This table contains 6 films with (010) faces. Their density of states near the Fermi level and net spin moment per atom were computed with PBE in VASP 6.6.1. Prior to these calculations, the structures were relaxed with PBEsol.

| crystal | crystal structure | film | DOS within 0.2 eV of the Fermi level (states/eV per atom) | net moment per atom (μB) |
|---|---|---|---|---|
| FeTe2(010) | – | 9 Å, Te at the surface | 0.939 | 0.31 |
| NbMn(010) | – | 11 Å, Mn at the surface | 1.036 | 0.41 |
| NaMnH4(010) | Cmmm | 13.5 Å | 0.215 | 0.48 |
| Fe2Co(010) | – | 8 Å, Fe at the surface | 0.910 | 2.32 |
| AlCo2Ir(010) | Immm | 6.1 Å | 0.977 | 0.81 |
| FeCoNi(010) | Imm2 | 5.3 Å | 1.248 | 1.76 |

In the present data, the density of states near the Fermi level and the net spin moment per atom are not related in any evident way. The 3 crystals that contain cobalt have a mean density of states near the Fermi level of 1.045 states/eV per atom, against 0.730 states/eV per atom for the remaining ones. The highest density of states near the Fermi level in the table is found for FeCoNi(010) (1.248 states/eV per atom), the lowest for NaMnH4(010) (0.215 states/eV per atom).